For 18 crystals of space group Cm that contain phosphorus, the table shows estimated Vickers hardness and density. These are results of SevenNet-0 calculations run in SevenNet 0.13.0.

| crystal | estimated Vickers hardness (GPa) | density (g/cm³) |
|---|---|---|
| In3SbAsP | 2.3 | 5.176 |
| In6SbAs4P | 2.3 | 5.252 |
| Ga3InSb2AsP | 2.7 | 5.106 |
| Ga2In2SbP3 | 2.9 | 4.740 |
| GaIn5As5P | 3.0 | 5.192 |
| Ga5Sb2AsP2 | 3.3 | 4.946 |
| AlIn3BP5 | 3.9 | 4.141 |
| Al5InSbAs4P | 4.0 | 3.912 |
| Al2In2BP5 | 4.5 | 3.636 |
| Al2Ga4As3P3 | 4.7 | 4.055 |
| AlGaInP3 | 4.7 | 3.745 |
| Al12Sb2AsP9 | 4.7 | 2.875 |
| Al8SbP7 | 4.9 | 2.655 |
| Al3InBP5 | 5.0 | 3.060 |
| Al12SbAs2P9 | 5.0 | 2.778 |
| Al6SbAsP4 | 5.1 | 2.982 |
| Al3Ga2P4N | 5.3 | 3.209 |
| Al4BP5 | 5.6 | 2.417 |

A higher estimated Vickers hardness tends to go with a lower density, though not in every case. One exception: Al3Ga2P4N has a higher estimated Vickers hardness than Al8SbP7, 5.3 GPa against 4.9 GPa, but a higher density, 3.209 g/cm³ against 2.655 g/cm³.

A further exception is GaIn5As5P against Ga3InSb2AsP. Its estimated Vickers hardness is higher, 3.0 GPa to 2.7 GPa, but its density, 5.192 g/cm³, is higher than the 5.106 g/cm³ of Ga3InSb2AsP. Taking the 12 crystals that contain aluminium, the density averages 3.289 g/cm³, against 5.069 g/cm³ for the remainder. The lowest density is that of Al4BP5, 2.417 g/cm³. The highest is that of In6SbAs4P, 5.252 g/cm³.